The table lists band gaps for 12 crystals of space group Cm, calculated with HSE06@PBE in GPAW 26.7.0. These calculations start from structures that had already been relaxed with PBEsol. The column for mean atomic mass is taken from the formula, not from the calculations.

```
crystal,mean atomic mass (u),band gap (eV)
Na3LiC2O6,16,5.826
GeSiC2,31,3.281
ZnSiO3,28,2.967
AlIn2B3N6,31,2.353
Al2Ga3P5,42,2.174
Al2Ga3AsP4,46,2.131
Zn4S3O,47,1.874
Al3SbAsP,51,1.482
InB5As6,52,1.299
InAlSb2,96,1.126
Cd4HgSe5,105,1.020
AlGaPN,35,0.922
```

Na3LiC2O6 tops the table in band gap with 5.826 eV, while AlGaPN comes last with 0.922 eV. In most pairs, the crystal with the higher mean atomic mass has the smaller band gap. The tendency does not hold for Al3SbAsP and AlGaPN. The mean atomic mass of Al3SbAsP is higher, at 51 u against 35 u, but its band gap is larger: 1.482 eV against 0.922 eV. Averaged over the 3 crystals that contain oxygen, the band gap is 3.556 eV, against 1.754 eV for the rest.